Here I collect 17 crystals of space group R-3m together with their maximum zone-centre phonon frequency without LO shift, elastic constant C12 and elastic constant C13. All values come from my own PBEsol calculations in the unnamed plane-wave code.

```
crystal     max. phonon at Γ, no LO shift (cm⁻¹)  C12 (GPa)  C13 (GPa)
Sc3AlN4                                   696.40      122.0         98
ZrTaC2                                    696.37      143.0        173
Mg3Zn2O5                                  642.99      100.4         91
ScTiN2                                    632.18      125.2        135
CuBiO2                                    621.96       71.0         97
Mg2GaIn3O8                                607.34      106.8         93
Zr5Al2C3                                  601.63       75.2         73
ScHfN2                                    592.87      116.8        131
In4C3                                     537.91       92.8         56
SiGe                                      480.59       44.8         35
ZrNbSi2                                   383.96       78.9        122
TiTaAl2Ru4                                324.40      167.5        166
LiAsSe2                                   277.80       26.7         25
Cu5Pt3                                    256.81      168.3        143
NiAg                                      249.93      123.2        102
GeSnS2                                    230.57       28.4         50
Re2W3                                     183.74      261.3        217
```

I can make out no clear relation between maximum zone-centre phonon frequency without LO shift and elastic constant C12 in this table. The maximum zone-centre phonon frequency without LO shift ranges from 183.74 cm⁻¹ for Re2W3 up to 696.40 cm⁻¹ for Sc3AlN4. Among the 3 crystals that contain nitrogen, the maximum zone-centre phonon frequency without LO shift averages 640.48 cm⁻¹. Among the others it averages 435.43 cm⁻¹.